**Point defects in crystals that contain silicon: calculated maximum shift of a host atom, maximum gap near the Fermi level and outward shift of the neighbours**

The table below lists the maximum shift of a host atom, maximum gap near the Fermi level and outward shift of the neighbours of 15 point defects in crystals that contain silicon, calculated with PBEsol in the unnamed plane-wave code.

```
crystal     crystal structure                                               defect  max. shift of a host atom (Å)  max. gap near the Fermi level (eV)  mean outward shift of neighbours (Å)
YScSiO5                    C2           O vacancy (site 2 of 10), cell of 31 atoms                          0.070                               3.336                                  0.03
SiGeSn2O8                Cmm2                  Si-on-Ge antisite, cell of 48 atoms                          0.091                               1.467                                 -0.08
SiGeO4                 C222_1                  Ge-on-Si antisite, cell of 24 atoms                          0.138                               3.997                                  0.12
Ba2SiO4                  Pnma            O vacancy (site 1 of 3), cell of 27 atoms                          0.155                               2.254                                 -0.15
ZrHf2Si3N8                 P1            N vacancy (site 8 of 8), cell of 27 atoms                          0.163                               1.078                                 -0.08
Si2Ge3SnN8                 Pm           Ge vacancy (site 3 of 3), cell of 27 atoms                          0.181                               1.442                                  0.00
SiSn              zinc blende                  Si-on-Sn antisite, cell of 32 atoms                          0.187                               0.383                                 -0.19
Zn4SiSnO8                 I-4                         Zn vacancy, cell of 27 atoms                          0.221                               1.832                                  0.10
SiPbTeC                     –           Te-on-Pb antisite, sheet, cell of 36 atoms                          0.223                               0.685                                 -0.13
Sc2Si2O7                 C2/m                  Sc-on-Si antisite, cell of 33 atoms                          0.391                               4.452                                  0.24
CaCdSi2O6                C2/c                         Cd vacancy, cell of 39 atoms                          0.403                               3.787                                  0.09
Si3GeO8                  Cmmm            O vacancy (site 2 of 3), cell of 23 atoms                          0.417                               2.998                                 -0.06
Sc2Ga2SiO8               C2/m  O vacancy (next to 3 Ga and 1 Sc), cell of 38 atoms                          0.738                               2.561                                 -0.09
SiS                         –                  Si vacancy, sheet, cell of 47 atoms                          1.009                               0.345                                 -0.67
SnSiO4                     P2            O vacancy (site 4 of 6), cell of 35 atoms                          1.727                               2.289                                 -0.15
```

For most of the crystals, a larger outward shift of the neighbours goes together with a larger maximum gap near the Fermi level. An exception is the N vacancy in ZrHf2Si3N8: its outward shift of the neighbours (-0.08 Å) is larger than that of the O vacancy in Ba2SiO4 (-0.15 Å), yet its maximum gap near the Fermi level (1.078 eV) is smaller than that of the O vacancy in Ba2SiO4 (2.254 eV). The 10 crystals that contain oxygen have a mean outward shift of the neighbours of 0.01 Å, compared with -0.21 Å for the remainder. Of all entries, the Sc-on-Si antisite in Sc2Si2O7 shows the largest outward shift of the neighbours, 0.24 Å, and the Si vacancy in SiS the smallest, -0.67 Å.